For 6 crystals that contain zirconium I computed the density and volume per atom using PBE as implemented in the unnamed plane-wave code. The values are collected below. The mean atomic mass is determined by the formula and is not a computed result.

| crystal | mean atomic mass (u) | density (g/cm³) | volume per atom (Å³) |
|---|---|---|---|
| KZr2Cl6 (P-3m1) | 48 | 3.21 | 25.0 |
| ZrC (P4/nmm) | 52 | 6.12 | 14.0 |
| Zr2C (I4/mcm) | 65 | 7.06 | 15.2 |
| KZr (Pmma) | 65 | 2.76 | 39.2 |
| Zr4Al (Pm-3m) | 78 | 4.96 | 26.2 |
| ZrPd3Ge2 (P-6m2) | 93 | 8.59 | 17.9 |

The largest volume per atom here belongs to KZr, at 39.2 Å³. At the other end is ZrC, with 14.0 Å³. On the whole, the volume per atom is smaller where the density is higher. ZrPd3Ge2 does not fit this: its density is higher than that of ZrC (8.59 g/cm³ against 6.12 g/cm³), yet its volume per atom is larger (17.9 Å³ against 14.0 Å³). Its larger volume per atom would make ZrPd3Ge2 less dense than ZrC, but the heavier atoms of ZrPd3Ge2, with a mean mass of 93 u against 52 u, reverse this.